The table listed the density and volume per atom of 9 crystals of space group R3 that contain oxygen, calculated with PET-OMat-S in UPET. The mean atomic mass listed for each crystal followed from its formula and was not computed.

```
crystal	mean atomic mass (u)	density (g/cm³)	volume per atom (Å³)
Li2IrReO6	48.8	8.0	10.154
HfZnCdGeO6	52.5	7.7	11.386
InNi2SbO6	45.0	6.5	11.479
YIn3O6	52.9	6.4	13.662
Ni3TeO6	40.0	6.2	10.743
FeNi2SbO6	39.1	6.0	10.902
Mg2HfSiO6	35.1	5.7	10.264
BaCo2AsPO8	37.6	4.7	13.226
VAl3O6	22.8	4.1	9.254
```

The table showed a tendency for crystals of higher mean atomic mass to have a higher density. Not every crystal followed this tendency. YIn3O6, with a mean atomic mass of 52.9 u, had a higher mean atomic mass than Li2IrReO6 (48.8 u), yet its density of 6.4 g/cm³ was lower than the 8.0 g/cm³ of Li2IrReO6. The volume per atom was 13.662 Å³ for YIn3O6 and 10.154 Å³ for Li2IrReO6. This difference accounted for YIn3O6 being the less dense crystal despite its heavier atoms. Of the crystals listed, Li2IrReO6 had the highest density, 8.0 g/cm³, and VAl3O6 had the lowest density, 4.1 g/cm³.